We calculated density, lattice parameter a, lattice parameter b and formation energy for 6 crystals of space group Pmm2 that contain chlorine with PET-OMat-S, using UPET, and put the results in the table below.

| crystal | density (g/cm³) | a (Å) | b (Å) | formation energy (eV/atom) |
|---|---|---|---|---|
| Li2AsH2Cl | 2.12 | 3.75 | 4.27 | -0.6698 |
| MgCdPCl | 3.08 | 4.38 | 4.40 | -0.7935 |
| SrCdPCl | 4.07 | 4.84 | 5.14 | -1.0447 |
| CaCdPCl | 3.74 | 4.43 | 5.16 | -1.0523 |
| CaMgAsCl | 2.91 | 4.34 | 5.27 | -1.3053 |
| CsSnIBrCl | 3.81 | 5.89 | 6.05 | -1.3366 |

In most cases, a crystal with a higher density also has a larger lattice parameter a. SrCdPCl and CsSnIBrCl don't follow the trend. The density of SrCdPCl is 4.07 g/cm³, that of CsSnIBrCl 3.81 g/cm³, yet SrCdPCl has the smaller lattice parameter a: 4.84 Å against 5.89 Å. Here's a clean series where only one element changes down the group: MgCdPCl 4.38 Å, CaCdPCl 4.43 Å, SrCdPCl 4.84 Å. Lattice parameter a climbs at each step. Keep in mind that some of these crystals exist only on paper, and calculations of this kind can't say whether every one of them can be made.